The table below lists the density of states near the Fermi level and work function of 11 films that contain zirconium, all calculated with PBE in CP2K 2026.2. Before these calculations, the structures had been relaxed with PBEsol.

\begin{tabular}{lrrrr}
\hline
crystal & crystal structure & film & DOS within 0.2 eV of the Fermi level (states/eV per atom) & work function (eV) \\
\hline
ZrV2N3(10-10) & P-3m1 & 5.2 Å & 0.493 & 4.616 \\
Zr2Hf2CuAu(100) & C2/m & 22.5 Å & 0.937 & 3.905 \\
ZrHfAu(001) & – & 12 Å, Zr at the surface & 1.084 & 4.114 \\
Zr2ZnPt(110) & P4mm & 7.1 Å & 0.797 & 4.094 \\
Zr3CN2(001) & Immm & 14.6 Å & 0.329 & 2.517 \\
ZrRu(110) & CsCl type & 18.3 Å & 0.523 & 4.273 \\
Zr2SnC(11-20) & P6\_3/mmc & 5.0 Å & 0.595 & 3.276 \\
Zr2Hf3TiN6(100) & C2/m & 4.7 Å & 0.617 & 3.254 \\
ScZrGa2(110) & Pmmm & 4.8 Å & 0.983 & 4.011 \\
ZrGe2(010) & Cmcm & 22.3 Å & 0.293 & 4.221 \\
Zr2HfAl3Ni3(010) & Amm2 & 17.7 Å & 0.577 & 3.661 \\
\hline
\end{tabular}

Comparing the work function with the density of states near the Fermi level across the table reveals no systematic trend. Among these crystals, ZrV2N3(10-10) has the largest work function, 4.616 eV, and Zr3CN2(001) the smallest work function, 2.517 eV.